These 14 films that contain silicon are listed with their work function and mean nearest-neighbour distance, which we calculated with r2SCAN in the unnamed plane-wave code.

| crystal | crystal structure | film | work function (eV) | mean nearest-neighbour distance (Å) |
|---|---|---|---|---|
| ZrTi2Si3(100) | – | 11 Å, Zr at the surface | 3.381 | 2.6709 |
| Hf4Nb2Si3(100) | – | 10 Å, Nb at the surface | 3.442 | 2.6668 |
| Y2AlSi2(100) | Immm | 8.2 Å | 3.649 | 2.6607 |
| ZrTi2NbSi4(100) | – | 10 Å, Nb at the surface | 3.988 | 2.5454 |
| Ti4PdSi2Ge(010) | – | 7 Å, Pd at the surface | 4.029 | 2.5428 |
| Ta2Ni5Pd5Si5Ge3(100) | – | 8 Å, Ta at the surface | 4.375 | 2.3646 |
| Pt6Si3GeSn2(100) | – | 8 Å, Sn at the surface | 4.437 | 2.4667 |
| NiSi(001) | – | 14 Å, Ni at the surface | 4.486 | 2.2610 |
| CoNiSiGe(010) | Pmn2_1 | 10.5 Å | 4.749 | 2.2926 |
| TiTaSi4(100) | Amm2 | 7.1 Å | 4.755 | 2.4591 |
| SiC(11-20) | R-3m | 13.9 Å | 4.893 | 1.7168 |
| CoNiSi4(11-20) | – | 9 Å, Co at the surface | 5.068 | 2.2892 |
| Si6GeC(11-20) | R3m | 5.5 Å | 5.085 | 2.1629 |
| CoSi2(111) | fluorite | 9.2 Å | 5.315 | 2.2847 |

A larger work function usually comes with a smaller mean nearest-neighbour distance here, with some exceptions. The trend fails for CoSi2(111) and SiC(11-20). CoSi2(111) leads in work function, 5.315 eV to 4.893 eV, and yet its mean nearest-neighbour distance of 2.2847 Å is larger than the 1.7168 Å of SiC(11-20). TiTaSi4(100) and NiSi(001) likewise go against the tendency. Although TiTaSi4(100) has a larger work function than NiSi(001) (4.755 eV and 4.486 eV), the mean nearest-neighbour distance of TiTaSi4(100) is larger (2.4591 Å and 2.2610 Å). The 3 crystals that contain cobalt have a mean work function of 5.044 eV. For the others it is 4.229 eV. The largest work function belongs to CoSi2(111), at 5.315 eV, and the smallest work function to ZrTi2Si3(100), at 3.381 eV.